Below are the surface energy and mean nearest-neighbour distance of 9 films with (11-20) faces, each calculated with EAM using LAMMPS 22 Jul 2025.

| crystal | crystal structure | film | surface energy (J/m²) | mean nearest-neighbour distance (Å) |
|---|---|---|---|---|
| FeCoNi(11-20) | P3m1 | 10.0 Å | 1.74 | 2.42 |
| Ni(11-20) | hcp | 6.1 Å | 2.03 | 2.45 |
| CoNiCu(11-20) | P3m1 | 4.9 Å | 2.00 | 2.47 |
| CoCu2(11-20) | CdI2 type | 5.0 Å | 1.89 | 2.47 |
| NiCu(11-20) | R-3m | 3.8 Å | 2.88 | 2.49 |
| NiPd(11-20) | WC type | 9.3 Å | 1.73 | 2.54 |
| AlAg(11-20) | WC type | 5.9 Å | 1.11 | 2.75 |
| TiAl(11-20) | WC type | 7.2 Å | 1.26 | 2.76 |
| Zr(11-20) | hcp | 4.8 Å | 1.67 | 3.02 |

The largest mean nearest-neighbour distance in the table belongs to Zr(11-20), at 3.02 Å, and the smallest to FeCoNi(11-20), at 2.42 Å. Crystals with a higher surface energy mostly have a smaller mean nearest-neighbour distance, though not in every case. NiCu(11-20) and FeCoNi(11-20) do not fit the tendency. With 2.88 J/m² against 1.74 J/m², NiCu(11-20) has the higher surface energy, while its mean nearest-neighbour distance of 2.49 Å is larger than the 2.42 Å of FeCoNi(11-20). The tendency also fails for Zr(11-20) and AlAg(11-20). I get 1.67 J/m² and 1.11 J/m² for the surface energy, so Zr(11-20) has the higher surface energy, but I get 3.02 Å and 2.75 Å for the mean nearest-neighbour distance, so its mean nearest-neighbour distance is larger.